Germanium-doped crystals: change in volume per atom, distance to the site's neighbours and gap between filled and empty levels

For 10 germanium-doped crystals, the change in volume per atom, distance to the site's neighbours and gap between filled and empty levels were calculated at the PBEsol level using the unnamed plane-wave code. The results are collected in the following table.

```
crystal    crystal structure                      defect  change in volume (%)  mean distance to neighbours (Å)  gap between filled and empty levels (eV)
CaC2                    C2/m  Ge-doped, cell of 72 atoms                 0.988                            1.757                                      0.85
AlPO4                    I-4  Ge-doped, cell of 30 atoms                 0.222                            1.928                                      0.37
AlGaIn2O6              P-6m2  Ge-doped, cell of 40 atoms                −0.813                            1.970                                      0.00
NiO                     R-3m  Ge-doped, cell of 64 atoms                 2.070                            2.169                                      0.00
SiC                     P3m1  Ge-doped, cell of 70 atoms                 2.236                            2.184                                      1.32
ScTaO4                  P2/c  Ge-doped, cell of 24 atoms                 5.382                            2.352                                      0.53
SiO2                  P3_221  Ge-doped, cell of 27 atoms                 6.239                            2.398                                      1.16
Ga2AsP                 P-4m2  Ge-doped, cell of 32 atoms                 0.059                            2.400                                      0.00
Si                      Ia-3  Ge-doped, cell of 64 atoms                 0.166                            2.409                                      0.00
Al5SbAs3P                R3m  Ge-doped, cell of 40 atoms                 0.018                            2.441                                      0.00
```

Of the crystals in the table, 3 contain silicon. Their mean gap between filled and empty levels is 0.83 eV, against 0.25 eV for the others. The gap between filled and empty levels and the change in volume per atom tend to rise together: where the gap between filled and empty levels is larger, the change in volume per atom is usually larger too. Compare Ge-doped AlPO4 and Ge-doped NiO: the gap between filled and empty levels is 0.37 eV for Ge-doped AlPO4 and 0.00 eV for Ge-doped NiO, so Ge-doped AlPO4 has the larger gap between filled and empty levels. Its change in volume per atom, however, is smaller: 0.222 % against 2.070 %.